### Calculated change in volume per atom, distance to the site's neighbours and substitution energy of boron-doped crystals that contain carbon

Calculations with PBE in VASP yield the change in volume per atom, distance to the site's neighbours and substitution energy of 10 boron-doped crystals that contain carbon, which the table collects.

\begin{tabular}{lrrrrr}
\hline
crystal & crystal structure & defect & change in volume (\%) & mean distance to neighbours (Å) & substitution energy (eV) \\
\hline
Si3C & P3m1 & B-doped, cell of 32 atoms & -3.7 & 1.974 & -1.510 \\
Si3GeSnC3 & P3m1 & B-doped, cell of 32 atoms & 0.8 & 2.087 & -1.444 \\
Nb2W3C2N3 & P-6m2 & B-doped, cell of 40 atoms & 0.4 & 2.241 & 0.229 \\
TaSiC2 & P-4m2 & B-doped, cell of 32 atoms & 0.9 & 2.090 & 0.478 \\
ZrHf2C3 & Immm & B-doped, cell of 30 atoms & 0.7 & 2.381 & 1.206 \\
Si2SnC3 & Imm2 & B-doped, cell of 30 atoms & 1.1 & 1.945 & 1.219 \\
WSi2C3 & P3m1 & B-doped, cell of 48 atoms & 1.0 & 1.920 & 1.448 \\
MgC2 & I4/mmm & B-doped, cell of 24 atoms & -2.2 & 1.375 & 1.811 \\
Si3GeC4 & P3m1 & B-doped, cell of 32 atoms & 1.4 & 1.966 & 1.923 \\
Zr6CN3 & R3 & B-doped, cell of 30 atoms & 1.3 & 2.377 & 2.731 \\
\hline
\end{tabular}

Knowing the substitution energy of a crystal here says little about its distance to the site's neighbours. No crystal here exceeds B-doped ZrHf2C3 in distance to the site's neighbours, and none falls below B-doped MgC2.

Energies of the neutral defects are referred to the pure elements, with which the atoms are exchanged.